# Crystals of four elements compared by mean nearest-neighbour distance, formation energy and density

This table summarises the mean nearest-neighbour distance, formation energy and density of 14 crystals of four elements. The values are not measured but were calculated with PET-OMat-S in UPET 0.3.1.

| crystal | structure | mean nearest-neighbour distance (Å) | formation energy (eV/atom) | density (g/cm³) |
|---|---|---|---|---|
| GaIn4SbAs4 | Imm2 | 2.63 | -0.22 | 5.3 |
| Zn2BeTeS2 | Imm2 | 2.33 | -0.66 | 4.4 |
| ZnAl2SiN4 | Pm | 1.82 | -1.08 | 4.0 |
| Ag3Bi2AsS6 | P-3m1 | 2.76 | -0.14 | 6.5 |
| ZrCo6NiGe5 | P-6m2 | 2.44 | -0.24 | 8.5 |
| Al4AsPN2 | Amm2 | 2.08 | -0.68 | 3.2 |
| CdSnAsP | I2_12_12_1 | 2.60 | -0.11 | 5.0 |
| Al2B3P2N3 | Cm | 1.72 | -0.59 | 3.1 |
| AlGaIn2N4 | P3m1 | 1.99 | -0.38 | 5.8 |
| CoPdSbAs | Pmm2 | 2.52 | -0.23 | 8.6 |
| Ta4PtSnC4 | P3m1 | 2.15 | 0.05 | 11.3 |
| InAuPdBi | F-43m | 3.06 | 0.03 | 11.8 |
| MgZnSi2N4 | Pc | 1.83 | -1.04 | 3.9 |
| Ba2TiVS6 | P-3m1 | 2.59 | -1.51 | 4.1 |

Ta4PtSnC4 stands at the upper end of the range, with a formation energy of 0.05 eV/atom, and Ba2TiVS6 at the lower end, with -1.51 eV/atom. As a rule, though with some exceptions, the crystals with a higher density are also those with a higher formation energy. ZrCo6NiGe5 departs from this trend. Its density is higher than that of CdSnAsP (8.5 g/cm³ against 5.0 g/cm³), yet its formation energy is lower (-0.24 eV/atom against -0.11 eV/atom). Of the crystals in the table, 3 contain zinc. Their mean formation energy is -0.93 eV/atom, while that of the remaining crystals is -0.37 eV/atom.